**Computed extinction coefficient at 193 nm and effective hole mass for a set of crystals of space group C2**

Listed below are 8 crystals of space group C2 with their extinction coefficient at 193 nm and effective hole mass. All values were computed with PBEsol using VASP.

```
crystal         extinction coefficient at 193 nm  hole mass (mₑ)
Mg3BeGe4P8                                 2.559           0.303
MgBe3Ge4P8                                 2.746           0.305
CaAgAuSiS4                                 1.869           0.366
Zr2Zn2Cu3AgSe8                             1.613           0.792
Zr2Zn2CuAg3Se8                             1.584           0.922
Na3Al2AgB2S8                               1.970           1.145
NaAl2Ag3B2S8                               1.678           1.187
Sc2In2P3F3                                 1.544           1.254
```

The extinction coefficient at 193 nm ranges from 1.544 for Sc2In2P3F3 to 2.746 for MgBe3Ge4P8. A larger effective hole mass generally goes with a lower extinction coefficient at 193 nm. Compare Na3Al2AgB2S8 and Zr2Zn2Cu3AgSe8. The effective hole mass is larger for Na3Al2AgB2S8 (1.145 mₑ) than for Zr2Zn2Cu3AgSe8 (0.792 mₑ), while the extinction coefficient at 193 nm is higher for Na3Al2AgB2S8 (1.970) than for Zr2Zn2Cu3AgSe8 (1.613). Dividing the table by whether the crystals contain phosphorus gives 3 crystals with a mean extinction coefficient at 193 nm of 2.283 and a remainder with a mean of 1.743.